### Densities of states near the Fermi level computed for crystals of space group I4/mmm

What follows are calculated densities of states near the Fermi level for 11 crystals of space group I4/mmm. I did the calculations in FLEUR MaX-R8.1 at the PBEsol level. The column with the mean atomic mass is taken from the formula, not from the calculations.

| crystal | DOS within 0.2 eV of the Fermi level (states/eV per atom) | mean atomic mass (u) |
|---|---|---|
| In3Sn | 0.43 | 116 |
| HfPd2Si2 | 0.49 | 90 |
| SrPd2Ge2 | 0.56 | 89 |
| GdRu2Si2 | 0.54 | 83 |
| ZrPd2Si2 | 0.53 | 72 |
| YCo2Ge2 | 0.63 | 70 |
| Zr2HfC3 | 0.14 | 66 |
| BaFe2P2 | 0.50 | 62 |
| YNi2P2 | 0.30 | 54 |
| Al3Sn | 0.44 | 50 |
| Ti2MoN3 | 0.53 | 39 |

I looked for a trend between mean atomic mass and density of states near the Fermi level, but the values look scattered. I get the highest density of states near the Fermi level for YCo2Ge2 (0.63 states/eV per atom) and the lowest density of states near the Fermi level for Zr2HfC3 (0.14 states/eV per atom).